# Comparing Debye temperature, shear modulus, density and minimum optical phonon frequency across crystals of space group C2/m

The table below lists the Debye temperature, shear modulus, density and minimum optical phonon frequency of 19 crystals of space group C2/m, and every value in it was calculated with rigid-ion Morse in LAMMPS.

| crystal | elastic Debye temperature (K) | shear modulus (GPa) | density (g/cm³) | min. optical phonon at Γ (cm⁻¹) |
|---|---|---|---|---|
| MgTiO3 | 488.6 | 38 | 3.50 | 112 |
| Li2TiCoO4 | 519.8 | 44 | 4.12 | 158 |
| Ba4TiSnO8 | 360.7 | 47 | 6.32 | 91 |
| Ba4ZrSnO8 | 371.9 | 52 | 6.30 | 82 |
| SrCa4O5 | 538.3 | 59 | 3.83 | 122 |
| Sr4GeSnO8 | 447.1 | 60 | 5.67 | 97 |
| Mg4ZrTiO8 | 606.3 | 63 | 3.75 | 155 |
| CaZn3O4 | 508.7 | 67 | 6.03 | 127 |
| Mg2SiGeO6 | 641.5 | 72 | 4.50 | 141 |
| Al4SnO8 | 676.8 | 86 | 4.44 | 153 |
| Al2O3 | 799.4 | 94 | 3.79 | 180 |
| Al4GeO8 | 761.8 | 98 | 4.12 | 176 |
| LiAlCo2O4 | 701.8 | 98 | 5.19 | 131 |
| Al4SiO8 | 828.9 | 100 | 3.65 | -90 |
| Mg6ZnO7 | 785.7 | 102 | 4.05 | 143 |
| MgZn4O5 | 645.8 | 111 | 6.64 | 147 |
| Zr3GeO8 | 688.2 | 123 | 5.51 | 169 |
| Si2GeSnO8 | 776.5 | 134 | 5.50 | -186 |
| Si3GeO8 | 918.0 | 147 | 4.58 | 189 |

The shear modulus and the Debye temperature generally go up together here: where the shear modulus is higher, the Debye temperature is usually higher too. We should not expect the rule to hold for every pair. For MgZn4O5 and Al2O3, the shear modulus values are 111 GPa and 94 GPa, so MgZn4O5 has the higher one, but the Debye temperature values are 645.8 K and 799.4 K, and the Debye temperature of MgZn4O5 is lower. The tendency also fails for Sr4GeSnO8 compared with Li2TiCoO4. Here Sr4GeSnO8 is the crystal with the higher shear modulus (60 GPa versus 44 GPa), and still its Debye temperature is lower, since it comes to 447.1 K, whereas Li2TiCoO4 has 519.8 K.

Here is a point that often confuses beginners. When a table of phonon frequencies shows a negative number, it is reporting an imaginary frequency, and an imaginary frequency means that the structure is not stable in the form shown.